### Change in volume per atom and distance to the site's neighbours computed for a set of point defects in crystals that contain silicon

Listed below are 9 point defects in crystals that contain silicon with their change in volume per atom and distance to the site's neighbours, all calculated with PBE+D3 using CP2K.

| crystal | crystal structure | defect | change in volume (%) | mean distance to neighbours (Å) |
|---|---|---|---|---|
| Li2Si | R-3m | Cd-doped, cell of 24 atoms | 0.54 | 2.879 |
| CaSi | Cmcm | 6.25% Sb | 1.34 | 2.753 |
| SiGe4Sn | P3m1 | Sb-doped, cell of 24 atoms | 3.38 | 2.721 |
| Si3Ge4Sn2C | Imm2 | 25% Bi | 8.05 | 2.709 |
| SiSn | R3m | 4.76% Al | 0.31 | 2.655 |
| CaAlSi | P-6m2 | Sn-doped, cell of 24 atoms | 2.57 | 2.570 |
| Si4Ge3Sn2C3 | P3m1 | Bi-doped, cell of 36 atoms | 1.45 | 2.454 |
| Si5SnC6 | Cm | P-doped, cell of 24 atoms | 5.00 | 2.241 |
| SiC | P6_3mc | Ga-doped, cell of 32 atoms | 1.30 | 2.001 |

The table shows no clear relation between the distance to the site's neighbours and the change in volume per atom.